### Results for crystals that contain oxygen: band gap and effective electron mass

This table gives calculated values of the band gap and effective electron mass for 8 crystals that contain oxygen. All values come from WC calculations run in GPAW. Note the two steps: the structures were relaxed with PBEsol, and the properties were calculated afterwards with a different method.

| crystal | structure | band gap (eV) | electron mass (mₑ) |
|---|---|---|---|
| ZrHfSiO6 | P1 | 4.90 | 0.63 |
| HfO2 | P2_1/c | 3.94 | 1.27 |
| K2HBrO | P2_1/m | 3.68 | 0.41 |
| Ge2OF2 | P4_2/nmc | 2.72 | 1.15 |
| NbBiO4 | I4_1/amd | 2.67 | 0.48 |
| ScGaO3 | P6_3/mmc | 2.07 | 0.27 |
| HfTiSn2O8 | C2/m | 2.02 | 0.51 |
| GaInO3 | C2/m | 1.38 | 0.18 |

Crystals with a larger effective electron mass tend to have a larger band gap as well. HfTiSn2O8 and K2HBrO go against this tendency. The effective electron mass is 0.51 mₑ for HfTiSn2O8 and 0.41 mₑ for K2HBrO, so it is larger for HfTiSn2O8, but the band gap of HfTiSn2O8 is smaller: 2.02 eV compared with 3.68 eV. The effective electron mass ranges from 0.18 mₑ for GaInO3 to 1.27 mₑ for HfO2.